Calculated distance to the site's neighbours and change in volume per atom for point defects in crystals that contain oxygen

The table lists 12 point defects in crystals that contain oxygen. For each, it gives the distance to the site's neighbours and change in volume per atom. All values were calculated with PET-OMat-S in UPET 0.3.1.

```
crystal	crystal structure	defect	mean distance to neighbours (Å)	change in volume (%)
Hf2SiGeO8	I-4m2	Ta-doped, cell of 48 atoms	1.8389	1.294
GeO2	P3_121	Zn-doped, cell of 27 atoms	1.9051	1.527
TiO2	I4_1/amd	10% V, +0.75% biaxial strain in the (001) plane	1.9612	-0.019
CdAs2O6	P-31m	Mo-doped, cell of 27 atoms	1.9847	2.363
MgO	wurtzite	4.17% N	2.0418	0.471
HfWO5	Pm	20% N	2.0688	-1.897
ZrO2	P4_2/nmc	Sc-doped, cell of 24 atoms	2.1010	-0.071
SnO2	P1	12.5% N	2.1034	0.794
ZnAl2O4	spinel	As-doped, cell of 28 atoms	2.1322	3.331
ZnSiO3	Imm2	Cl-doped, cell of 30 atoms	2.1383	5.491
AlGaIn2O6	R3	25% Zn	2.1529	-1.621
Sr2LaFeO6	R-3	K-doped, cell of 30 atoms	2.8603	0.265
```

- Among these crystals, Cl-doped ZnSiO3 has the largest change in volume per atom. HfWO5 with 20% N has the smallest one.
- Compare the distance to the site's neighbours with the change in volume per atom. No clear pattern appears.
- The distance to the site's neighbours of Sc-doped ZrO2 is 2.1010 Å. The distance to the site's neighbours of Cl-doped ZnSiO3 is 2.1383 Å, nearly the same. The change in volume per atom is -0.071 % for Sc-doped ZrO2 and 5.491 % for Cl-doped ZnSiO3.